# Crystals of space group Amm2: calculated Fermi velocity, volume per atom and density

The table below contains 7 crystals of space group Amm2, together with their Fermi velocity, volume per atom and density as calculated in VASP with PBE.

```
crystal,mean Fermi velocity (×10⁵ m/s),volume per atom (Å³),density (g/cm³)
Zn2TeSe,4.7,23.57,5.942
HfTiGe2,4.1,17.64,8.747
Cd2TeSe,3.8,28.61,6.259
FePdB2,3.6,9.31,8.195
MnFeB2,3.0,8.18,6.720
CoAgB2,2.8,10.33,7.573
CoNiC2,2.6,8.07,7.282
```

Among these crystals, the volume per atom of Cd2TeSe is the largest, at 28.61 Å³. That of CoNiC2 is the smallest, at 8.07 Å³. As a general tendency, the Fermi velocity is higher where the volume per atom is larger. The tendency does not hold for every pair. For Cd2TeSe, the volume per atom is larger than for Zn2TeSe (28.61 Å³ and 23.57 Å³), but the Fermi velocity is lower (3.8 ×10⁵ m/s and 4.7 ×10⁵ m/s). Separating the 3 crystals that contain boron from the rest gives a mean volume per atom of 9.27 Å³ for the former and 19.47 Å³ for the latter.